This table gathers the change in volume per atom, distance to the site's neighbours and substitution energy of 13 point defects in crystals that contain tantalum, all computed at the rev-vdW-DF2 level with CP2K.

```
crystal     crystal structure                      defect  change in volume (%)  mean distance to neighbours (Å)  substitution energy (eV)
LaTaO4                 Cmc2_1  Hf-doped, cell of 24 atoms                  -3.8                            2.512                      1.19
HfTaC2                   R-3m   W-doped, cell of 28 atoms                  -0.6                            2.227                      1.59
TaWTe4                  P-6m2  Nb-doped, cell of 24 atoms                  -0.4                            2.815                     -1.47
TaNb3N4                 P-6m2   W-doped, cell of 32 atoms                  -0.4                            2.193                      1.53
TaMoSe4                 P-6m2  Nb-doped, cell of 24 atoms                  -0.1                            2.606                     -0.15
TaSnSe4                 P-3m1  Nb-doped, cell of 24 atoms                   0.1                            2.675                     -0.12
TaWMo2Se8                Pmm2  Sb-doped, cell of 24 atoms                   0.8                            2.787                      2.09
TaSn2Se4S2               P3m1  Cl-doped, cell of 36 atoms                   1.2                            2.833                     -0.64
TaMoSe2S2                P3m1  Sb-doped, cell of 24 atoms                   1.4                            2.812                      1.96
TaWSe2S2                P-6m2  Bi-doped, cell of 24 atoms                   1.8                            2.969                      2.28
TaTeSe                  P-6m2  Bi-doped, cell of 24 atoms                   2.3                            3.075                      2.26
HfTaTe4                 P-3m1  Bi-doped, cell of 24 atoms                   3.4                            3.041                      3.46
TaSe2                P6_3/mmc  Sb-doped, cell of 24 atoms                   3.4                            2.800                      3.53
```

The spread in substitution energy is bounded by Nb-doped TaWTe4, at -1.47 eV, and Sb-doped TaSe2, at 3.53 eV. Read row by row, the table suggests that the substitution energy mostly follows the change in volume per atom upward. The trend fails for Cl-doped TaSn2Se4S2 against W-doped HfTaC2: Cl-doped TaSn2Se4S2 leads in change in volume per atom (1.2 % against -0.6 %), but its substitution energy is lower (-0.64 eV against 1.59 eV).